Change in volume per atom, distance to the site's neighbours and substitution energy of antimony-doped crystals

For 6 antimony-doped crystals, change in volume per atom, distance to the site's neighbours and substitution energy were calculated with PBEsol, using VASP.

| crystal | crystal structure | defect | change in volume (%) | mean distance to neighbours (Å) | substitution energy (eV) |
|---|---|---|---|---|---|
| AuSnBi | P3m1 | Sb-doped, cell of 27 atoms | -0.093 | 2.73 | 0.0 |
| InAuTe2 | R3m | Sb-doped, cell of 28 atoms | -0.171 | 2.64 | 0.2 |
| SiGeSn2O8 | Cmmm | Sb-doped, cell of 24 atoms | 1.780 | 2.06 | 1.8 |
| Al4GaInAs6 | C222 | Sb-doped, cell of 24 atoms | 2.140 | 2.62 | 0.8 |
| GeSnTe2 | R3m | Sb-doped, cell of 32 atoms | 0.511 | 3.07 | 0.5 |
| CoNi3Si8 | I4/mmm | Sb-doped, cell of 24 atoms | 4.457 | 2.44 | 2.1 |

The distance to the site's neighbours and the substitution energy tend to move in opposite directions: a larger distance to the site's neighbours mostly comes with a lower substitution energy. Compare Sb-doped GeSnTe2 and Sb-doped AuSnBi: the distance to the site's neighbours is larger for Sb-doped GeSnTe2 (3.07 Å, against 2.73 Å), but the substitution energy is higher (0.5 eV, against 0.0 eV). Distance to the site's neighbours ranges from 2.06 Å for Sb-doped SiGeSn2O8 to 3.07 Å for Sb-doped GeSnTe2. Defect energies are for neutral defects, with atoms exchanged with the pure elements.